**Computed volume per atom and formation energy of crystals that contain tantalum**

The table lists the volume per atom and formation energy of 14 crystals that contain tantalum, calculated with SevenNet-l3i5 in SevenNet 0.13.0.

| crystal | volume per atom (Å³) | formation energy (eV/atom) |
|---|---|---|
| TaVS5 (I4mm) | 31.87 | -0.347 |
| TaAg3 (Cu3Au type) | 17.87 | 0.543 |
| TaWMo (Fmm2) | 16.73 | -0.123 |
| TaW6 (Fmmm) | 16.44 | -0.036 |
| TaGe2 (P6_222) | 16.43 | -0.230 |
| Ba2TaBiO6 (C2/m) | 16.24 | -2.542 |
| TaAl2 (P6/mmm) | 16.11 | -0.281 |
| Sr2TaBiO6 (R-3) | 15.26 | -2.545 |
| TaNbO5 (Pm) | 14.29 | -2.677 |
| TaNO (C2/m) | 13.77 | -1.920 |
| Ta2Nb4O15 (Cm) | 13.45 | -2.585 |
| K2TaSbO6 (P4/mmm) | 13.03 | -2.101 |
| LiTaO3 (P4/mbm) | 11.65 | -2.623 |
| TaNbCN (R3m) | 11.21 | -0.802 |

The largest volume per atom belongs to TaVS5, at 31.87 Å³. The smallest belongs to TaNbCN, at 11.21 Å³. Crystals with a larger volume per atom mostly have a higher formation energy as well.

An exception: the volume per atom of TaNbO5 is larger than that of TaNbCN (14.29 Å³ against 11.21 Å³), but its formation energy is lower (-2.677 eV/atom against -0.802 eV/atom). Ba2TaBiO6 and TaAl2: volume per atom 16.24 Å³ and 16.11 Å³, formation energy -2.542 eV/atom and -0.281 eV/atom. Almost equal in the one, clearly apart in the other.